This table contains calculated values of the net spin moment per atom and formation energy for 8 crystals that contain oxygen. The calculations were made with PBE+U in VASP. The mean atomic mass column follows directly from the formula, not from the calculations.

| crystal | structure | net moment per atom (μB) | mean atomic mass (u) | formation energy (eV/atom) |
|---|---|---|---|---|
| Na2La2V3O10 | I4/mmm | 0.176 | 37.4 | −2.885 |
| Ba2SrCrO5 | I4/mcm | 0.000 | 54.9 | −2.751 |
| SrLiV2O6 | Cmmm | 0.100 | 29.2 | −2.560 |
| VPbP2O8 | C2/c | 0.083 | 37.3 | −2.557 |
| Li2V6O13 | C2/m | 0.286 | 25.1 | −2.431 |
| V6SnPb2O18 | R3m | 0.000 | 41.7 | −2.180 |
| VPbSbO5 | P-1 | 0.000 | 57.5 | −2.043 |
| CaCo2Sb2O7 | C2 | 0.000 | 42.8 | −1.804 |

A tendency is seen for the net spin moment per atom to be smaller in crystals whose mean atomic mass is higher. This does not hold for Na2La2V3O10 and SrLiV2O6. The mean atomic mass of Na2La2V3O10 is higher, 37.4 u against 29.2 u, while its net spin moment per atom is larger, 0.176 μB against 0.100 μB.